Below are 11 crystals that contain nitrogen, each with its Poisson's ratio, minimum optical phonon frequency and transverse speed of sound as calculated with MACE-MPA-0 in MACE.

| crystal | Poisson's ratio | min. optical phonon at Γ (cm⁻¹) | transverse speed of sound (km/s) |
|---|---|---|---|
| ZrMoN2 (P4/mmm) | 0.3542 | -114 | 3.399 |
| Ti5SnN8 (R-3m) | 0.3346 | -103 | 3.975 |
| In5P4N (R3m) | 0.3239 | 38 | 2.424 |
| HfW2N3 (I4/mmm) | 0.3732 | 45 | 2.507 |
| MgWN2 (P6_3/mmc) | 0.2706 | 49 | 2.969 |
| ZrHf2TiN4 (C2/m) | 0.2811 | 96 | 3.647 |
| ZrMoSiN (R3m) | 0.3335 | 106 | 2.322 |
| CrMo2N3 (R-3c) | 0.2970 | 107 | 4.484 |
| Hf4Ti4CN7 (Amm2) | 0.2592 | 107 | 3.932 |
| Zn2SiGeN4 (Pc) | 0.2637 | 130 | 4.362 |
| B2PN (P3m1) | 0.2899 | 270 | 5.480 |

Crystals with a higher Poisson's ratio mostly have a lower minimum optical phonon frequency. CrMo2N3 and MgWN2 go against this. CrMo2N3 has the higher Poisson's ratio, 0.2970 to 0.2706, while its minimum optical phonon frequency of 107 cm⁻¹ is higher than the 49 cm⁻¹ of MgWN2. The Poisson's ratio ranges from 0.2592 for Hf4Ti4CN7 up to 0.3732 for HfW2N3. The negative entries in the phonon table are not errors. They stand for imaginary frequencies, and an imaginary frequency means the structure is not stable in the form given.